## Computed elastic constant C11 and mean nearest-neighbour distance for crystals of space group P6/mmm that contain copper

For 8 crystals of space group P6/mmm that contain copper, the table gives the elastic constant C11 and mean nearest-neighbour distance as obtained from PET-OMat-S calculations carried out with UPET.

| crystal | C11 (GPa) | mean nearest-neighbour distance (Å) |
|---|---|---|
| LaCu3Sn2 | 98.63 | 2.7821 |
| LaCu2 | 103.93 | 2.7219 |
| NaLaCu10 | 128.07 | 2.5643 |
| LiCu2 | 141.78 | 2.4451 |
| ThCu2 | 148.98 | 2.7057 |
| MgCu2 | 153.75 | 2.5611 |
| CaHfCu10 | 173.57 | 2.5401 |
| PrCu3C2 | 215.41 | 2.3049 |

- Of the crystals listed, LaCu3Sn2 has the largest mean nearest-neighbour distance, 2.7821 Å, and PrCu3C2 the smallest, 2.3049 Å.
- If the crystals are compared in pairs, the one with the larger mean nearest-neighbour distance mostly has the lower elastic constant C11.
- MgCu2 and LiCu2 go against this trend. MgCu2 has the larger mean nearest-neighbour distance of the two (2.5611 Å against 2.4451 Å), yet its elastic constant C11, 153.75 GPa, is higher than that of LiCu2, 141.78 GPa.